**Listing of volume per atom, effective hole mass and formation energy for crystals that contain aluminium**

The table lists volume per atom, effective hole mass and formation energy for 8 crystals that contain aluminium, calculated with PBEsol in GPAW.

| crystal | structure | volume per atom (Å³) | hole mass (mₑ) | formation energy (eV/atom) |
|---|---|---|---|---|
| LaYAl2O6 | I-42m | 10.479 | 1.1 | -3.365 |
| Y2ScAlN4 | I4/mmm | 12.357 | 0.4 | -1.515 |
| La5AlO9 | P3m1 | 14.938 | 4.3 | -3.175 |
| AlAuS2 | I-42d | 20.599 | 0.4 | -0.607 |
| AlAgSeS | Cc | 22.326 | 0.4 | -0.660 |
| AlIn2As3 | C222 | 26.199 | 0.1 | -0.274 |
| Rb2AlInSe4 | I-42m | 28.486 | 0.6 | -0.988 |
| GaAlSb2 | P-4m2 | 28.839 | 0.1 | -0.124 |

Across the table, formation energies and effective hole masses mostly move in opposite directions. Compare La5AlO9 with LaYAl2O6: the formation energy of La5AlO9 is higher at -3.175 eV/atom (against -3.365 eV/atom), but its effective hole mass of 4.3 mₑ is larger than the 1.1 mₑ of LaYAl2O6.

Not every crystal here is known to be makeable. Calculations of this kind cannot settle that, and some of the structures exist only on paper.